# Table of density of states near the Fermi level and maximum shift of a host atom for point defects in crystals that contain molybdenum

For 8 point defects in crystals that contain molybdenum, we calculated the density of states near the Fermi level and maximum shift of a host atom with r2SCAN+D3(BJ)-ATM in the unnamed code, and the results are collected below.

| crystal | crystal structure | defect | DOS within 0.4 eV of the Fermi level (states/eV per atom) | max. shift of a host atom (Å) |
|---|---|---|---|---|
| NbMoSe2S2 | P3m1 | Mo vacancy, cell of 23 atoms | 0.517 | 0.496 |
| TaMoSe2S2 | P-6m2 | S vacancy, cell of 23 atoms | 0.191 | 0.447 |
| Mo | bcc | N interstitial, cell of 33 atoms | 0.637 | 0.354 |
| TiMoSi2C4 | P3m1 | Si vacancy (site 2 of 2), cell of 31 atoms | 0.241 | 0.298 |
| Ti3Mo3P4C2 | P-3m1 | P-on-C antisite, cell of 48 atoms | 0.407 | 0.156 |
| Al8Mo3 | C2/m | Mo vacancy (12-fold site), cell of 32 atoms | 0.209 | 0.148 |
| ReMo3S8 | Pmm2 | Mo vacancy (site 2 of 3), cell of 23 atoms | 0.346 | 0.101 |
| OsMo3 | Pm-3n | Os-on-Mo antisite, cell of 32 atoms | 0.904 | 0.034 |

Knowing the density of states near the Fermi level of a crystal in this table tells one little about its maximum shift of a host atom. The mean maximum shift of a host atom is 0.348 Å for the 3 crystals that contain sulfur and 0.198 Å for all the others.